The formation energy and volume per atom of crystals that contain silicon

For 11 crystals that contain silicon, the table gives the formation energy and volume per atom. These are calculated values, obtained with PET-OMat-S in UPET 0.3.1. Only the mean atomic mass is not a calculated result. It is obtained from the chemical formula.

```
crystal	structure	formation energy (eV/atom)	volume per atom (Å³)	mean atomic mass (u)
ZrPtSi	half-Heusler	-1.03	19.1	104.80
ZrTi7Si8	Amm2	-0.54	15.3	40.69
CoPd3Si4	Pm	-0.51	14.2	61.32
TiPdSi2	Pmc2_1	-0.49	15.0	52.61
NiIrSiGe	Pm	-0.44	14.3	87.91
Sr4AlGa3Si4H4	P3m1	-0.42	19.0	43.94
VW4Si7Ge3	Cm	-0.22	14.0	80.05
SiGe	R-3m	0.02	21.9	50.36
Si3GeSn4	Pmm2	0.13	28.3	78.97
Si3GeC2	Pmm2	0.18	13.4	30.15
PtW2Si5	P4/mmm	0.23	14.3	87.90
```

Of all the crystals listed, Si3GeSn4 has the largest volume per atom (28.3 Å³) and Si3GeC2 the smallest (13.4 Å³). Knowing the volume per atom of a crystal here tells you little about its formation energy. A similar volume per atom does not mean a similar formation energy. For CoPd3Si4 and PtW2Si5 the volume per atom is 14.2 Å³ and 14.3 Å³, but the formation energy is −0.51 eV/atom and 0.23 eV/atom.